# Crystals that contain copper: bulk modulus, density and shear modulus

Calculations with PET-OMat-S, run in UPET, supplied the bulk modulus, density and shear modulus of the 11 crystals that contain copper collected in the table below.

```
crystal               bulk modulus (GPa)  density (g/cm³)  shear modulus (GPa)
Co2Ni3Cu2 (Cm)                     179.7            9.024                79.52
NiCu7 (C2/m)                       151.7            8.989                55.42
TiNb3Al2Cu6 (P-3m1)                148.2            7.282                32.45
Mn4Al8Co2CuAu (Fmmm)               139.6            6.412                68.27
CoCuAu2 (C2/m)                     138.2           14.258                32.69
CoCuPdSn (Pmm2)                    124.7            9.796                35.63
Al5Cu4Au (Cm)                      108.0            6.592                50.60
Zn2Al8NiCu (P422)                   89.0            4.243                29.82
In3Cu2Au2Sn (Pmm2)                  68.5           10.084                21.48
CdCuS2 (P3m1)                       61.9            4.626                14.33
Li2InCu (Heusler)                   40.5            5.122                14.13
```

Broadly speaking, a higher bulk modulus goes hand in hand with a higher shear modulus in this table. The trend does not always hold. TiNb3Al2Cu6 has a higher bulk modulus than Al5Cu4Au (148.2 GPa against 108.0 GPa), yet its shear modulus is lower: 32.45 GPa compared with 50.60 GPa. Averaged over the 4 crystals that contain cobalt, the shear modulus comes to 54.03 GPa. The remaining crystals average 31.18 GPa.